**A table of calculated density of states near the Fermi level and formation energy for crystals that contain tin**

For 16 crystals that contain tin, the density of states near the Fermi level and formation energy were computed at the PBEsol level with GPAW. The values are given in the table. Values of the mean atomic mass were taken from the formula of each crystal rather than from the calculations.

```
crystal	DOS within 0.2 eV of the Fermi level (states/eV per atom)	formation energy (eV/atom)	mean atomic mass (u)
AgAu2Sn2 (P3m1)	0.36	-0.0813	147.8
CoSn (R-3m)	0.91	0.1894	88.8
MgZnSn (half-Heusler)	0.23	-0.1240	69.5
AlCu5AgSn (R3m)	0.25	-0.0231	71.4
CdSnBiSb (R3m)	0.18	0.0586	140.5
HfSnS4 (P-4m2)	0.11	-0.8202	70.9
CuAg2Sn (Pmn2_1)	0.26	0.0030	99.5
Sc2Ni2Sn (P4/mbm)	0.66	-0.6531	65.2
SrSnBi2O6 (Fm-3m)	0.16	-1.2882	72.0
Si5GeSn2 (P3m1)	0.21	0.1266	56.3
Ag5AuSn2 (Amm2)	0.27	-0.0642	121.7
Ag2AuSn (Heusler)	0.28	-0.0141	132.9
Ti3Sn (Cmcm)	0.93	-0.3606	65.6
Nb6AlSn (Pm-3)	1.41	-0.2042	87.9
Ba2Sn3 (Immm)	0.57	-0.6235	126.2
CdSnTe2 (R-3m)	0.28	-0.2711	121.6
```

Among these crystals, the density of states near the Fermi level was highest for Nb6AlSn, with 1.41 states/eV per atom, and lowest for HfSnS4, with 0.11 states/eV per atom. We found no systematic connection between the mean atomic mass and the density of states near the Fermi level here.